Density of states near the Fermi level and surface energy of films that contain tellurium

This entry collects density of states near the Fermi level and surface energy of 12 films that contain tellurium. We calculated everything with r2SCAN, using the unnamed code.

```
crystal           crystal structure    film  DOS within 0.2 eV of the Fermi level (states/eV per atom)  surface energy (J/m²)
Ta4InTe4Se4(001)              F-43m  16.8 Å                                                       0.42                   0.18
GeSb2Te4(10-11)                R-3m  11.0 Å                                                       0.30                   0.19
In2TeSe(110)                 P4/mmm  15.3 Å                                                       0.46                   0.23
Sb3Te2(10-11)                  R-3m  10.9 Å                                                       0.28                   0.26
In3SbTe2(100)                  Immm   8.6 Å                                                       0.26                   0.36
Ag4TeSe5(110)                  I4/m  12.3 Å                                                       0.49                   0.41
Pd2Te3(10-10)                   R-3   8.1 Å                                                       0.52                   0.49
La4InTe3(100)                I4/mmm  16.0 Å                                                       0.43                   0.52
ScTe(11-20)               NiAs type  18.2 Å                                                       0.72                   0.75
Sc5GeTe4(100)                  I4/m   4.6 Å                                                       0.68                   0.78
Ni3Te2(010)                  P2_1/m  11.5 Å                                                       0.82                   0.84
La2BiTe(110)               I4_1/amd   9.2 Å                                                       0.60                   0.86
```

La2BiTe(110) comes out with the highest surface energy, 0.86 J/m². The lowest surface energy belongs to Ta4InTe4Se4(001), at 0.18 J/m². Roughly speaking, surface energy follows density of states near the Fermi level: a higher density of states near the Fermi level mostly goes with a higher surface energy. Not every pair follows it. For Ta4InTe4Se4(001) the density of states near the Fermi level is 0.42 states/eV per atom and for In3SbTe2(100) it is 0.26 states/eV per atom, but the surface energy of Ta4InTe4Se4(001) (0.18 J/m²) is lower than that of In3SbTe2(100) (0.36 J/m²). Ag4TeSe5(110) also goes against the trend when compared with La4InTe3(100). It has the higher density of states near the Fermi level, 0.49 states/eV per atom to 0.43 states/eV per atom, and still its surface energy of 0.41 J/m² is lower than the 0.52 J/m² found for La4InTe3(100). The 3 crystals that contain antimony have a mean surface energy of 0.27 J/m². For the others the mean is 0.56 J/m².